Minimum optical phonon frequency and elastic constant C12 of crystals that contain zinc

Below, 14 crystals that contain zinc are compared by their minimum optical phonon frequency and elastic constant C12. Every entry is a calculated result, obtained with MACE-MPA-0 in MACE.

| crystal | structure | min. optical phonon at Γ (cm⁻¹) | C12 (GPa) |
|---|---|---|---|
| Zn2GaPN4 | I-4 | 161 | 122 |
| ZnGaAu | half-Heusler | 130 | 69 |
| ScZn2Ni | Heusler | 117 | 92 |
| BaZn2AsP | P3m1 | 70 | 32 |
| LiZnSn2 | P-3m1 | 68 | 52 |
| Ti2Zn | P6_3/mmc | 62 | 84 |
| La2ZnSiO6 | R-3 | 54 | 129 |
| Zn2SeO | P-4m2 | 50 | 54 |
| ZnAlSbSe | R3m | 46 | 34 |
| MgZn2HgO4 | P3m1 | 22 | 81 |
| Zn3CdTe2O2 | P-4m2 | 17 | 60 |
| Zn3GaAu3Sb | R3m | 13 | 103 |
| ZnPb3S4 | R-3m | -49 | 86 |
| Mg3ZnSe4 | P-6m2 | -74 | 56 |

In this table, the elastic constant C12 and the minimum optical phonon frequency show no clear relation. The minimum optical phonon frequency ranges from -74 cm⁻¹ for Mg3ZnSe4 to 161 cm⁻¹ for Zn2GaPN4.

A negative value in this table denotes an imaginary phonon frequency. An imaginary frequency indicates that the structure is not stable in this form.